### Crystals that contain scandium: computed band gaps

For 15 crystals that contain scandium, the band gaps were obtained from HSE06 calculations carried out in VASP 6.6.1, and the results are compiled below. The crystal structures were not relaxed in these calculations but taken from a prior relaxation with r2SCAN+rVV10. Unlike the other quantities, the mean atomic mass is fixed by the chemical formula and requires no calculation.

| crystal | structure | mean atomic mass (u) | band gap (eV) |
|---|---|---|---|
| Sc2Ge3Te4Se2 | R3m | 89 | 0.000 |
| ScGeSbTe4 | Cm | 107 | 0.000 |
| ScBN2 | P-6m2 | 21 | 0.000 |
| ScGe2BiSe5 | R3m | 88 | 0.358 |
| Sc6Sn3Te11Se | Cm | 100 | 0.798 |
| Sc2TeSeS | Cm | 66 | 0.881 |
| Sc4Te2SeS3 | Cm | 61 | 0.889 |
| Sc4GeTe7 | P-3m1 | 95 | 1.046 |
| Sc2TeSe2 | R3m | 75 | 1.065 |
| ScPbSbBr2 | P-6m2 | 107 | 1.117 |
| ScGeBi3Se7 | P3m1 | 108 | 1.122 |
| Sc2Ge2Se5 | P-3m1 | 70 | 1.168 |
| ScGeBi3S7 | P3m1 | 81 | 1.420 |
| Sc2Ge2O5 | P-3m1 | 35 | 1.590 |
| ScFeO3 | P4mm | 30 | 3.807 |

Within this table, the band gap shows no systematic dependence on the mean atomic mass.